**Crystals of space group Imma that contain oxygen: formation energy and mean nearest-neighbour distance**

The table below covers 8 crystals of space group Imma that contain oxygen. The formation energy and mean nearest-neighbour distance in it were calculated with MACE-MPA-0, using MACE 0.3.16. Unlike the other values, the mean atomic mass doesn't come from a calculation. The formula fixes it.

```json
[
  {"crystal": "SrNbO3", "formation energy (eV/atom)": -2.925, "mean atomic mass (u)": 46, "mean nearest-neighbour distance (Å)": 2.16},
  {"crystal": "Y2TaBiO7", "formation energy (eV/atom)": -2.986, "mean atomic mass (u)": 62, "mean nearest-neighbour distance (Å)": 2.13},
  {"crystal": "LaGaO3", "formation energy (eV/atom)": -2.839, "mean atomic mass (u)": 51, "mean nearest-neighbour distance (Å)": 2.08},
  {"crystal": "MgGaInO4", "formation energy (eV/atom)": -2.127, "mean atomic mass (u)": 39, "mean nearest-neighbour distance (Å)": 2.04},
  {"crystal": "LaAlO3", "formation energy (eV/atom)": -3.466, "mean atomic mass (u)": 43, "mean nearest-neighbour distance (Å)": 2.03},
  {"crystal": "MgAlInO4", "formation energy (eV/atom)": -2.509, "mean atomic mass (u)": 33, "mean nearest-neighbour distance (Å)": 2.00},
  {"crystal": "YAlO3", "formation energy (eV/atom)": -3.434, "mean atomic mass (u)": 33, "mean nearest-neighbour distance (Å)": 1.98},
  {"crystal": "ScAlO3", "formation energy (eV/atom)": -3.343, "mean atomic mass (u)": 24, "mean nearest-neighbour distance (Å)": 1.93}
]
```

So mean atomic mass and mean nearest-neighbour distance tend to rise together, and a higher mean atomic mass generally means a larger mean nearest-neighbour distance. If you compare Y2TaBiO7 with SrNbO3, it goes against the trend. Y2TaBiO7 has the higher mean atomic mass (62 u against 46 u), and still its mean nearest-neighbour distance (2.13 Å) is smaller than that of SrNbO3 (2.16 Å).